### Lattice parameter a, formation energy and density of states near the Fermi level of crystals of space group P2/m that contain selenium

We used VASP with PBE+D3(BJ) to calculate the lattice parameter a, formation energy and density of states near the Fermi level of 7 crystals of space group P2/m that contain selenium. The table shows what came out.

| crystal | a (Å) | formation energy (eV/atom) | DOS within 0.2 eV of the Fermi level (states/eV per atom) |
|---|---|---|---|
| YNbSe4 | 5.89 | -1.1075 | 0.2 |
| HfNbSe4 | 6.06 | -1.0473 | 0.4 |
| HfTaSe4 | 6.09 | -1.0391 | 0.4 |
| HfVSe4 | 5.93 | -0.9573 | 0.5 |
| NbPtSe2S2 | 5.66 | -0.5435 | 0.6 |
| VSnSe4 | 5.68 | -0.4460 | 0.6 |
| GaAsSe2S2 | 5.31 | -0.1923 | 0.5 |

When we compare the formation energy with the lattice parameter a, we see that a higher formation energy usually comes with a smaller lattice parameter a. HfTaSe4 and YNbSe4 depart from this pattern. The formation energy is higher for HfTaSe4 (-1.0391 eV/atom) than for YNbSe4 (-1.1075 eV/atom), yet the lattice parameter a of HfTaSe4, at 6.09 Å, is larger than the 5.89 Å found for YNbSe4. We can follow a single element down its group in HfVSe4 5.93 Å, HfNbSe4 6.06 Å, HfTaSe4 6.09 Å. The lattice parameter a increases at each step. HfTaSe4 comes out with the largest lattice parameter a in the table, 6.09 Å, while GaAsSe2S2 has the smallest, 5.31 Å. On average, the lattice parameter a is 6.03 Å for the 3 crystals that contain hafnium and 5.63 Å for the rest.